Point defects in crystals that contain oxygen compared by maximum atomic spin moment and gap between filled and empty levels

Values: maximum atomic spin moment and gap between filled and empty levels of 10 point defects in crystals that contain oxygen, obtained from PBEsol calculations run in GPAW 26.7.0.

| crystal | crystal structure | defect | max. spin moment of an atom (μB) | gap between filled and empty levels (eV) |
|---|---|---|---|---|
| CaTiSiO5 | C2/c | Na-doped, cell of 32 atoms | 0.3 | 0.221 |
| Y2Si2O7 | C2/m | 16.7% Al | 0.2 | 0.054 |
| Zn2GeSnO6 | R3 | Zn vacancy (site 2 of 2), cell of 39 atoms | 0.1 | 0.034 |
| Ge2N2O | Cmc2_1 | N vacancy, cell of 29 atoms | 0.1 | 0.166 |
| Ta2O5 | Pbam | Mo-doped, cell of 28 atoms | 0.6 | 0.000 |
| NaCoO2 | P6_3/mmc | Co vacancy, cell of 31 atoms | 0.6 | 0.000 |
| YScTa2O8 | P2 | W-doped, cell of 24 atoms | 0.6 | 0.115 |
| ZrGe3O8 | Pmmm | Ge vacancy (site 3 of 3), cell of 35 atoms | 0.5 | 0.000 |
| NbFeO4 | I-4m2 | Mg-doped, cell of 36 atoms | 3.7 | 0.227 |
| HfTiO4 | P2_12_12 | 12.5% F | 0.4 | 0.000 |

No clear link between maximum atomic spin moment and gap between filled and empty levels appears in these values.